# Calculated density of states near the Fermi level and surface energy across films that contain titanium

The values of density of states near the Fermi level and surface energy in the table come from PBE calculations in GPAW 26.7.0 on 8 films that contain titanium.

| crystal | crystal structure | film | DOS within 0.2 eV of the Fermi level (states/eV per atom) | surface energy (J/m²) |
|---|---|---|---|---|
| TiWO4(010) | Cmmm | 6.9 Å | 0.79 | 0.696 |
| TiNiGe2(100) | Pmn2_1 | 9.8 Å | 0.57 | 1.059 |
| TiSiGe(010) | Imm2 | 8.7 Å | 0.44 | 1.488 |
| TiMoSi4(110) | F222 | 4.1 Å | 0.50 | 2.087 |
| ZrTiN(010) | Cmmm | 3.8 Å | 1.03 | 2.315 |
| TiTa2Si6(001) | C222 | 13.2 Å | 0.60 | 2.370 |
| Ti2NbN3(001) | Immm | 18.3 Å | 0.44 | 2.430 |
| HfTiN2(100) | P4/nmm | 4.7 Å | 0.53 | 2.683 |

In this table, the density of states near the Fermi level and the surface energy show no clear relation. For the 3 crystals that contain nitrogen, the mean surface energy is 2.476 J/m², while the remaining crystals average 1.540 J/m². The table places HfTiN2(100) at the top in surface energy, with 2.683 J/m², and TiWO4(010) at the bottom, with 0.696 J/m².